Calculated minimum direct gap and mean nearest-neighbour distance for films with (100) faces

The table below lists the minimum direct gap and mean nearest-neighbour distance of 13 films with (100) faces, all calculated with PBE in GPAW 26.7.0.

<table>
<tr><th>crystal</th><th>crystal structure</th><th>film</th><th>minimum direct gap (eV)</th><th>mean nearest-neighbour distance (Å)</th></tr>
<tr><td>Al3AsP2(100)</td><td>I-4m2</td><td>5.9 Å</td><td>0.6</td><td>2.383</td></tr>
<tr><td>In2AsN(100)</td><td>Pmn2_1</td><td>5.8 Å</td><td>0.7</td><td>2.256</td></tr>
<tr><td>Al2GaAs3(100)</td><td>Imm2</td><td>6.1 Å</td><td>0.7</td><td>2.473</td></tr>
<tr><td>Cs2Se3(100)</td><td>Cmc2_1</td><td>12.2 Å</td><td>0.9</td><td>2.876</td></tr>
<tr><td>NaBiS2(100)</td><td>Fdd2</td><td>6.1 Å</td><td>1.0</td><td>2.653</td></tr>
<tr><td>CdHgS2(100)</td><td>Pmn2_1</td><td>12.7 Å</td><td>1.1</td><td>2.526</td></tr>
<tr><td>Li3PSe4(100)</td><td>I-42m</td><td>8.9 Å</td><td>1.3</td><td>2.324</td></tr>
<tr><td>GeSnO4(100)</td><td>I-4m2</td><td>5.9 Å</td><td>1.4</td><td>1.905</td></tr>
<tr><td>LiBeAs(100)</td><td>P4/nmm</td><td>11.3 Å</td><td>1.6</td><td>2.387</td></tr>
<tr><td>Ga2BAs3(100)</td><td>Imm2</td><td>3.8 Å</td><td>1.7</td><td>2.167</td></tr>
<tr><td>NbCuO3(100)</td><td>C2/m</td><td>5.1 Å</td><td>1.9</td><td>1.847</td></tr>
<tr><td>Al2O3(100)</td><td>C2/m</td><td>17.4 Å</td><td>4.5</td><td>1.808</td></tr>
<tr><td>KClO3(100)</td><td>Pnma</td><td>13.8 Å</td><td>5.4</td><td>1.787</td></tr>
</table>

Minimum direct gap and mean nearest-neighbour distance tend to move in opposite directions here. The crystals with a larger minimum direct gap mostly show a smaller mean nearest-neighbour distance. NaBiS2(100) and Al3AsP2(100) go against this. NaBiS2(100) has the larger minimum direct gap of the two (1.0 eV against 0.6 eV), yet its mean nearest-neighbour distance is larger: 2.653 Å against 2.383 Å. Of all the crystals here, KClO3(100) has the smallest mean nearest-neighbour distance, 1.787 Å, and Cs2Se3(100) the largest, 2.876 Å.